# On the distance to the site's neighbours and substitution energy of lithium-doped crystals

For 16 lithium-doped crystals, the distance to the site's neighbours and substitution energy were calculated with SevenNet-l3i5 using SevenNet, and the results are gathered in the following table.

| crystal | crystal structure | defect | mean distance to neighbours (Å) | substitution energy (eV) |
|---|---|---|---|---|
| MgZnGe2O6 | R3 | Li-doped, cell of 40 atoms | 2.191 | 2.72 |
| CoNi3Si8 | Cmmm | Li-doped, cell of 24 atoms | 2.470 | 1.94 |
| MgSiN2 | R-3m | Li-doped, cell of 28 atoms | 2.190 | 0.84 |
| AlNi | R-3m | Li-doped, cell of 32 atoms | 2.641 | 0.76 |
| AuIrMo6 | Pm-3 | Li-doped, cell of 32 atoms | 2.788 | 0.59 |
| Al4CuW | Cmme | Li-doped, cell of 36 atoms | 2.670 | 0.50 |
| Al4CuRh | I422 | Li-doped, cell of 24 atoms | 2.618 | 0.49 |
| Mn2GaTlCo4 | R-3m | Li-doped, cell of 32 atoms | 2.748 | 0.45 |
| Mg3H3N | Pm-3m | Li-doped, cell of 28 atoms | 2.153 | 0.43 |
| CoSi | CsCl type | Li-doped, cell of 32 atoms | 2.493 | 0.33 |
| FeCo | CsCl type | Li-doped, cell of 32 atoms | 2.444 | 0.24 |
| Ta2Cd2O7 | Fd-3m | Li-doped, cell of 44 atoms | 2.119 | -0.08 |
| Co | hcp | Li-doped, cell of 36 atoms | 2.522 | -0.14 |
| Ni4CuAuSn2 | R-3m | Li-doped, cell of 32 atoms | 2.852 | -0.62 |
| Cd5Te4S | R3m | Li-doped, cell of 30 atoms | 2.657 | -0.64 |
| CaCu2O3 | Pmmn | Li-doped, cell of 24 atoms | 2.074 | -2.11 |

Within this set, Li-doped MgZnGe2O6 has the highest substitution energy, at 2.72 eV, whereas Li-doped CaCu2O3 has the lowest substitution energy, at -2.11 eV. No clear relation between the distance to the site's neighbours and the substitution energy emerges from these results. The 3 crystals that contain magnesium have a mean substitution energy of 1.33 eV, while the remaining ones have a mean of 0.13 eV. All defects are treated as neutral, with their energies given for the exchange of atoms with the pure elements.